### Results for point defects in crystals that contain zinc: distance to the site's neighbours and gap between filled and empty levels

For 6 point defects in crystals that contain zinc, the table gives the distance to the site's neighbours and gap between filled and empty levels as calculated with PBEsol in the unnamed code.

```
crystal     crystal structure                      defect  mean distance to neighbours (Å)  gap between filled and empty levels (eV)
ZnCu2SiTe4              I-42m  Hg-doped, cell of 32 atoms                           2.7942                                     0.084
ZnWO4                    P2/c  Ga-doped, cell of 24 atoms                           2.0255                                     0.000
ZnAg2SnS4               I-42m   V-doped, cell of 32 atoms                           2.2242                                     0.000
InGaZnO4                  R3m  Sb-doped, cell of 28 atoms                           2.2732                                     0.749
Cu2ZnSnSe4                I-4  Li-doped, cell of 40 atoms                           2.4853                                     0.000
ZnAl2O4                spinel                    12.5% Se                           2.1484                                     2.043
```

No clear relation between distance to the site's neighbours and gap between filled and empty levels emerges from the table.